The following table presents the minimum direct gap and electron affinity of 14 films with (110) faces, as calculated with LDA using PySCF. Prior to these calculations, the structures were relaxed with PBEsol.

```
crystal       crystal structure                    film  minimum direct gap (eV)  electron affinity (eV)
CsCl(110)             CsCl type                   5.8 Å                    4.282                   1.273
CsI(110)              rock salt                  10.8 Å                    3.391                   1.979
AgGaS2(110)               I-42d                   4.0 Å                    2.654                   3.995
GaP(110)            zinc blende                   3.8 Å                    1.996                   3.994
SnSe(110)             rock salt                   4.2 Å                    1.341                   3.952
CdSe(110)           zinc blende                   8.6 Å                    1.305                   4.500
InAs(110)           zinc blende                   6.4 Å                    0.817                   4.657
In3As2P(110)             C222_1                  17.1 Å                    0.759                   4.197
Hg2SeS(110)                   –   9 Å, S at the surface                    0.565                   5.071
HgSe(110)                     –  9 Å, Se at the surface                    0.551                   4.827
Hg2TeSe(110)                  –  9 Å, Te at the surface                    0.486                   4.424
Pb2TeS(110)              P4/mmm                  12.6 Å                    0.479                   4.144
PbTe(110)             rock salt                  11.4 Å                    0.390                   4.545
Cd2SeS(110)                   –   8 Å, S at the surface                    0.270                   5.209
```

Among the crystals in the table, Cd2SeS(110) has the largest electron affinity, at 5.209 eV, and CsCl(110) has the smallest electron affinity, at 1.273 eV. The table shows a tendency for the electron affinity to decrease as the minimum direct gap increases, such that crystals with a larger minimum direct gap mostly have a smaller electron affinity. A counterexample is provided by InAs(110) and Pb2TeS(110). With a minimum direct gap of 0.817 eV, InAs(110) exceeds the 0.479 eV of Pb2TeS(110) in this respect, yet its electron affinity is larger: 4.657 eV, as opposed to 4.144 eV for Pb2TeS(110). Taken as a group, the 6 crystals that contain selenium reach a mean electron affinity of 4.664 eV. The mean for the rest of the table is 3.598 eV.